Table of maximum gap near the Fermi level and maximum atomic spin moment for point defects in crystals that contain gallium

The data cover 9 point defects in crystals that contain gallium. Their maximum gap near the Fermi level and maximum atomic spin moment were computed in VASP at the HSE06 level. Atomic positions and cells were relaxed beforehand with PBE.

| crystal | crystal structure | defect | max. gap near the Fermi level (eV) | max. spin moment of an atom (μB) |
|---|---|---|---|---|
| Al3GaO6 | R3 | Pb-doped, cell of 40 atoms | 2.265 | 0.249 |
| GaSe | – | Sn-doped, sheet, cell of 36 atoms | 1.703 | 0.142 |
| GaP | wurtzite | Si-doped, cell of 36 atoms | 1.566 | 0.075 |
| ZnAlGaO4 | R3m | 25% N | 1.466 | 0.572 |
| Al5GaAs6 | Cm | Ge-doped, cell of 36 atoms | 1.356 | 0.132 |
| GaInSe2 | – | Zn-doped, sheet, cell of 36 atoms | 1.281 | 0.145 |
| Al4GaAsP4 | Cm | Al vacancy (site 4 of 4), cell of 29 atoms | 1.133 | 0.304 |
| Al5GaAsP5 | Pmm2 | P-on-Al antisite (next to 4 P), cell of 24 atoms | 0.808 | 0.000 |
| AlGa2As3 | P3m1 | Ga-on-As antisite (next to 1 Al and 3 Ga), cell of 54 atoms | 0.583 | 0.287 |

No clear link between the maximum atomic spin moment and the maximum gap near the Fermi level appears in these data. The 4 crystals that contain arsenic have a mean maximum gap near the Fermi level of 0.970 eV. The other crystals have a mean of 1.656 eV.